Using PBE+D3(BJ) in VASP 6.6.1, we computed the shear modulus, electronic permittivity, effective hole mass and maximum zone-centre phonon frequency without LO shift of 6 crystals of space group P-3m1. The table summarizes what came out.

```
crystal	shear modulus (GPa)	electronic relative permittivity	hole mass (mₑ)	max. phonon at Γ, no LO shift (cm⁻¹)
Li2MgO2	92.8	3.03	1.250	616.96
CdH2O2	23.8	3.53	1.178	3683.71
HfSnS4	25.5	8.23	0.724	355.70
ZrSnS4	25.4	8.92	0.690	353.56
ZrHfS4	28.6	9.61	0.636	345.55
PtSn2S6	26.9	10.75	1.688	357.78
```

The highest shear modulus in the table belongs to Li2MgO2, and the lowest shear modulus belongs to CdH2O2. The shear modulus and the maximum zone-centre phonon frequency without LO shift of these crystals do not follow each other in any clear way.